# Calculated elastic constant C44 and volume per atom for crystals of space group R3 that contain oxygen

The table below lists the elastic constant C44 and volume per atom of 8 crystals of space group R3 that contain oxygen, all calculated with MACE-MPA-0 in MACE.

| crystal | C44 (GPa) | volume per atom (Å³) |
|---|---|---|
| CsLiBi2O6 | 36 | 15.69 |
| Li2BiPO6 | 6 | 10.78 |
| LaSc3O6 | 63 | 13.00 |
| Na3TaH6O7 | 21 | 10.40 |
| TiCd2SnO6 | 24 | 12.91 |
| Ti2GaCuO6 | 43 | 10.56 |
| HfZn2SnO6 | 78 | 11.91 |
| Li2BiSbO6 | 3 | 12.35 |

We see no consistent pattern between the elastic constant C44 and the volume per atom among these entries. The 3 crystals that contain bismuth have a mean elastic constant C44 of 15 GPa, compared with 46 GPa for the rest. The elastic constant C44 is highest for HfZn2SnO6 and lowest for Li2BiSbO6, at 78 GPa and 3 GPa respectively.